The table below lists the shear modulus, volume per atom, bulk modulus and density of 7 crystals that contain aluminium, calculated with PET-OMat-S in UPET 0.3.1.

| crystal | shear modulus (GPa) | volume per atom (Å³) | bulk modulus (GPa) | density (g/cm³) |
|---|---|---|---|---|
| SrLiAl3P4 (P-43m) | 12.18 | 22.797 | 58.08 | 2.42 |
| Al6AsN5 (P31m) | 91.33 | 12.176 | 154.74 | 3.49 |
| Ti4AlCdC2 (P-6m2) | 78.56 | 14.590 | 123.16 | 5.05 |
| Al3CoAg (P3m1) | 61.36 | 15.601 | 110.51 | 5.27 |
| BaHfAl4Au4 (P4mm) | 20.99 | 20.638 | 81.09 | 9.75 |
| Ta3Mn3Al2 (R3m) | 55.04 | 14.630 | 158.65 | 10.81 |
| AlW2 (Fmmm) | 88.42 | 15.780 | 212.32 | 13.84 |

Among these crystals, SrLiAl3P4 has the largest volume per atom, at 22.797 Å³, and Al6AsN5 the smallest, at 12.176 Å³. Taken as a whole, the table shows a tendency for the volume per atom to be smaller in crystals whose shear modulus is higher. Not every pair follows the pattern. For AlW2 and Ta3Mn3Al2, the shear moduli are 88.42 GPa and 55.04 GPa, so AlW2 has the higher shear modulus, yet the volumes per atom are 15.780 Å³ and 14.630 Å³, and the volume per atom of AlW2 is the larger one.